Calculated band gap and effective hole mass of crystals that contain lithium

We calculate the band gap and effective hole mass of 9 crystals that contain lithium with PBEsol+D3(BJ), using GPAW, and collect the values in the table below. All calculations use structures relaxed beforehand with PBEsol. The formula alone fixes the mean atomic mass, so this column is not a calculated result.

| crystal | structure | mean atomic mass (u) | band gap (eV) | hole mass (mₑ) |
|---|---|---|---|---|
| Li6MgF8 | Fm-3m | 14.5 | 8.4 | 3.545 |
| LiMgF3 | Cmcm | 17.6 | 7.2 | 2.136 |
| RbNaLi2O2 | Pmn2_1 | 25.7 | 1.6 | 1.792 |
| NaLiH4N2 | Fdd2 | 7.7 | 2.2 | 1.160 |
| LiHS | Pmc2_1 | 13.3 | 3.3 | 0.913 |
| LiInS2 | P3m1 | 46.5 | 0.5 | 0.781 |
| NaLiSe2 | P6_3/mmc | 47.0 | 0.3 | 0.660 |
| Li2GaInTe4 | I-4 | 88.6 | 1.6 | 0.363 |
| LiBeSb | P4/nmm | 45.9 | 0.7 | 0.222 |

In general, the band gap rises with the effective hole mass, although not in every case. The tendency does not hold between RbNaLi2O2 and LiHS: the effective hole mass is 1.792 mₑ for RbNaLi2O2 and 0.913 mₑ for LiHS, but the band gap is 1.6 eV for RbNaLi2O2 and 3.3 eV for LiHS, so RbNaLi2O2 has the smaller band gap. Whether each of these crystals can actually be made lies outside what such calculations show, and some exist only on paper.